### Calculated density, net spin moment per atom and mean nearest-neighbour distance of crystals that contain cobalt

This table lists the density, net spin moment per atom and mean nearest-neighbour distance of 9 crystals that contain cobalt. All values were calculated with PBEsol in VASP 6.6.1.

```json
[
  {"crystal": "FeCoPtMo", "structure": "P4/mmm", "density (g/cm³)": 13.0, "net moment per atom (μB)": 0.864, "mean nearest-neighbour distance (Å)": 2.5970},
  {"crystal": "Co5Cu", "structure": "P-62m", "density (g/cm³)": 9.5, "net moment per atom (μB)": 1.326, "mean nearest-neighbour distance (Å)": 2.4520},
  {"crystal": "Cr2CoRh", "structure": "Heusler", "density (g/cm³)": 9.0, "net moment per atom (μB)": 1.469, "mean nearest-neighbour distance (Å)": 2.5133},
  {"crystal": "Co5O8", "structure": "F-43m", "density (g/cm³)": 5.6, "net moment per atom (μB)": 0.383, "mean nearest-neighbour distance (Å)": 1.8559},
  {"crystal": "Co3Ir3W2", "structure": "Amm2", "density (g/cm³)": 18.0, "net moment per atom (μB)": 0.150, "mean nearest-neighbour distance (Å)": 2.5639},
  {"crystal": "Al3Co", "structure": "P-6m2", "density (g/cm³)": 4.1, "net moment per atom (μB)": 0.083, "mean nearest-neighbour distance (Å)": 2.5077},
  {"crystal": "MnFe5Co2NiPt", "structure": "Pm", "density (g/cm³)": 10.2, "net moment per atom (μB)": 1.931, "mean nearest-neighbour distance (Å)": 2.4259},
  {"crystal": "Co4Ag3Pd", "structure": "R-3m", "density (g/cm³)": 10.3, "net moment per atom (μB)": 0.899, "mean nearest-neighbour distance (Å)": 2.6651},
  {"crystal": "MnCo", "structure": "Cmmm", "density (g/cm³)": 8.8, "net moment per atom (μB)": 1.624, "mean nearest-neighbour distance (Å)": 2.4011}
]
```

The highest density here is that of Co3Ir3W2, 18.0 g/cm³, and the lowest is that of Al3Co, 4.1 g/cm³. Across the table, a higher density tends to go with a larger mean nearest-neighbour distance. Compare Co3Ir3W2 with Co4Ag3Pd. Although Co3Ir3W2 has the higher density (18.0 g/cm³, against 10.3 g/cm³), its mean nearest-neighbour distance of 2.5639 Å is smaller than the 2.6651 Å of Co4Ag3Pd.